**Calculated maximum shift of a host atom and defect formation energy of point defects in crystals that contain antimony**

For 12 point defects in crystals that contain antimony we ran PBE+D3(BJ) calculations in the unnamed code. The table shows the resulting maximum shift of a host atom and defect formation energy.

```
crystal      crystal structure                                                                         defect  max. shift of a host atom (Å)  defect formation energy (eV)
Sb2Se3                    Pnma                                     Sb vacancy (5-fold site), cell of 39 atoms                           0.60                          2.83
InBi4SbTe9                  P1                                     Bi vacancy (site 4 of 4), cell of 29 atoms                           0.51                          2.08
BiSb5Te6Se3                 Cm                                     Te vacancy (site 5 of 6), cell of 44 atoms                           0.32                          1.69
Sb2Te2S                    R3m                               S-on-Sb antisite (3-fold site), cell of 35 atoms                           0.35                          1.61
InSb3Te6                   R3m                                     Te vacancy (site 5 of 6), cell of 29 atoms                           0.14                          1.59
SbAs7                       Pm                                     As vacancy (site 4 of 7), cell of 63 atoms                           0.39                          1.30
Sb4Te3S3                    P1                      S-on-Sb antisite (next to 2 S and 4 Te), cell of 40 atoms                           0.41                          1.09
BiSbTe3                     Cm                              Bi-on-Te antisite (site 2 of 9), cell of 40 atoms                           0.06                          1.00
Sb2Te3                    R-3m                              Sb-on-Te antisite (3-fold site), cell of 35 atoms                           0.14                          0.86
Sb4Te3Se3                   Pm                              Te-on-Se antisite (site 1 of 6), cell of 40 atoms                           0.12                          0.25
Sb2SeSI2                P2_1/m                                             Se-on-S antisite, cell of 24 atoms                           0.06                          0.23
BiSbSe3                    R3m  Bi-on-Sb antisite, −0.5% biaxial strain in the (0001) plane, cell of 35 atoms                           0.09                         -0.34
```

- The Sb vacancy in Sb2Se3 comes out on top in defect formation energy, at 2.83 eV, while the Bi-on-Sb antisite in BiSbSe3 sits at the bottom with -0.34 eV.
- If you compare pairs of crystals, the one with the larger maximum shift of a host atom mostly also has the higher defect formation energy.
- An example that breaks the pattern: the S-on-Sb antisite in Sb4Te3S3 (maximum shift of a host atom 0.41 Å, defect formation energy 1.09 eV) and the Te vacancy in BiSb5Te6Se3 (maximum shift of a host atom 0.32 Å, defect formation energy 1.69 eV). Although the maximum shift of a host atom of the S-on-Sb antisite in Sb4Te3S3 is larger, its defect formation energy is lower.

All defects here are neutral. Their energies refer to atoms exchanged with the pure elements.